Values of band gaps for crystals that contain oxygen

Values of band gaps are given for 13 crystals that contain oxygen. They were obtained from PBEsol calculations run in GPAW with local orbitals. The column of mean atomic mass is obtained directly from the composition.

```
crystal    structure  mean atomic mass (u)  band gap (eV)
TiO2        I4_1/amd                  26.6           1.97
ZnCu2O4     I4_1/amd                  36.6           0.28
Mn3TeO6          R-3                  38.8           0.00
CuO         P4_2/mmc                  39.8           0.00
MgZnSn2O6         Pm                  42.3           0.39
YV2BiO8        I-4m2                  44.0           2.60
W2MoTeO12       Pmmm                  49.0           0.00
Fe2BiAsO6         R3                  49.2           0.00
Hf2SiSnO8       Imm2                  52.6           2.33
WO3        ReO3 type                  58.0           0.32
ZrTiPb2O6       Pmm2                  64.9           2.15
FeRuBi2O6         R3                  67.1           0.00
InAu3O2         Pmma                 123.0           0.00
```

The data show no systematic dependence of mean atomic mass on band gap.